## Minimum direct gaps of crystals of space group C2

Here are 10 crystals of space group C2. Their minimum direct gaps were calculated with r2SCAN in VASP. The crystal structures used here were relaxed with PBEsol first. Only the mean atomic mass is not a calculated value. It follows from the formula.

| crystal | mean atomic mass (u) | minimum direct gap (eV) |
|---|---|---|
| AlCuAs2P2 | 50 | 1.40 |
| Y2Sc2GaInN6 | 45 | 1.93 |
| HfTi2O6 | 41 | 4.37 |
| Ge2SnO6 | 40 | 3.30 |
| LiV2BiO7 | 39 | 2.70 |
| Si4Ge | 37 | 1.47 |
| HfSi3O8 | 33 | 5.77 |
| YAlSi2O7 | 26 | 5.65 |
| ZrSi3O8 | 25 | 5.85 |
| TiSi3O8 | 22 | 5.07 |

Crystals with a higher mean atomic mass mostly have a smaller minimum direct gap. Compare HfTi2O6 and Si4Ge: the mean atomic mass of HfTi2O6 is higher (41 u against 37 u), while its minimum direct gap is larger (4.37 eV against 1.47 eV). ZrSi3O8 has the largest minimum direct gap (5.85 eV), AlCuAs2P2 the smallest (1.40 eV). Split the table: the 7 crystals that contain oxygen average 4.67 eV in minimum direct gap, the others 1.60 eV.